The table lists the Young's modulus, bulk modulus and formation energy of 16 crystals of space group Pmn2_1, calculated with MACE-MPA-0 in MACE.

```
crystal    Young's modulus (GPa)  bulk modulus (GPa)  formation energy (eV/atom)
TiNbSe4                    99.44                  51                     −0.8195
GaAlSb2                    65.95                  51                     −0.1680
Li2CdSiO4                 102.76                  79                     −2.3235
FeTeSe                    161.47                  80                     −0.2445
CdBi2O6                   116.56                  87                     −0.9587
Mn2AsP                    228.50                 115                     −0.4791
Al2PN                     130.41                 115                     −0.8379
VFeAs2                    183.24                 117                     −0.3221
Sc2TiPbO6                 153.65                 127                     −2.9560
Ni2SiAs                   154.02                 150                     −0.3749
ZrPtSi2                   121.43                 150                     −0.6887
HfPtSi2                   100.34                 156                     −0.5996
RuAsP                     279.48                 181                     −0.5117
NiIrSi2                   225.92                 191                     −0.6155
TiVCo2Si2                 229.26                 192                     −0.7262
TaNbO4                    185.77                 215                     −2.6878
```

Of the crystals listed, GaAlSb2 has the highest formation energy, at −0.1680 eV/atom, and Sc2TiPbO6 the lowest, at −2.9560 eV/atom. The formation energy does not follow the bulk modulus in any clear way here. For Li2CdSiO4 and FeTeSe, the bulk modulus is close, at 79 GPa and 80 GPa. The formation energy, at −2.3235 eV/atom and −0.2445 eV/atom, is not.